Calculated refractive index and effective electron mass for crystals that contain germanium

For 9 crystals that contain germanium I calculated the refractive index and effective electron mass with PBE, using VASP, and collected the results below.

\begin{tabular}{lrr}
\hline
crystal & long-wavelength refractive index & electron mass (mₑ) \\
\hline
SiGeO4 (Cmmm) & 1.985 & 0.314 \\
TiGeO4 (Pnc2) & 2.452 & 1.375 \\
KAlGeO4 (P6\_3) & 1.614 & 0.462 \\
Si3Ge3N8 (P-6) & 2.165 & 0.361 \\
NaSiGeN3 (Cm) & 2.145 & 0.367 \\
HfGeO4 (P2/c) & 2.051 & 0.528 \\
SiGeO4 (P2\_1/c) & 1.983 & 0.335 \\
NaLiSi2Ge2N6 (Cm) & 2.150 & 0.357 \\
GeC2O6 (C222) & 1.786 & 0.727 \\
\hline
\end{tabular}

I don't see any clear relation between refractive index and effective electron mass in this table. The highest refractive index belongs to TiGeO4 (2.452), the lowest to KAlGeO4 (1.614).

Keep in mind that some of these crystals exist only on paper. Calculations of this kind don't show which ones can be made.